### Comparing bulk modulus, volume per atom, minimum optical phonon frequency and shear modulus in crystals of space group Cm

Here we have 11 crystals of space group Cm, and for each one the table lists the bulk modulus, volume per atom, minimum optical phonon frequency and shear modulus, all calculated with PET-OMAD-S+D3(BJ) in UPET.

```
crystal     bulk modulus (GPa)  volume per atom (Å³)  min. optical phonon at Γ (cm⁻¹)  shear modulus (GPa)
Sc2AlGaN4                  225                  9.85                            152.7                  147
AlGaInN3                   174                 12.06                            128.6                   81
ScB7N8                     154                  9.20                            106.4                   80
WMoO4                      102                 11.20                            191.0                   59
Al4Ga2AsP5                  84                 20.19                             67.4                   42
W2MoTeS5                    75                 17.64                            102.0                   50
Mo4TeSe4S3                  72                 18.35                             33.5                   45
Al5In2As6P                  70                 23.20                             38.9                   33
AlGaInSb3                   52                 29.55                             42.3                   24
Al3Se2S                     38                 22.34                             53.2                   22
Al4Te2SeS                   34                 25.34                             38.7                   18
```

Nothing in the table has a shear modulus above that of Sc2AlGaN4, 147 GPa, or below that of Al4Te2SeS, 18 GPa. On the whole, shear modulus and bulk modulus go up together, in the sense that crystals whose shear modulus is higher mostly have a higher bulk modulus. Take W2MoTeS5 and Al4Ga2AsP5, though. The shear modulus of W2MoTeS5 is higher, 50 GPa to 42 GPa, but its bulk modulus, at 75 GPa, is lower than the 84 GPa of Al4Ga2AsP5. On average, the 3 crystals that contain nitrogen come to a shear modulus of 103 GPa, while the remaining crystals average 37 GPa.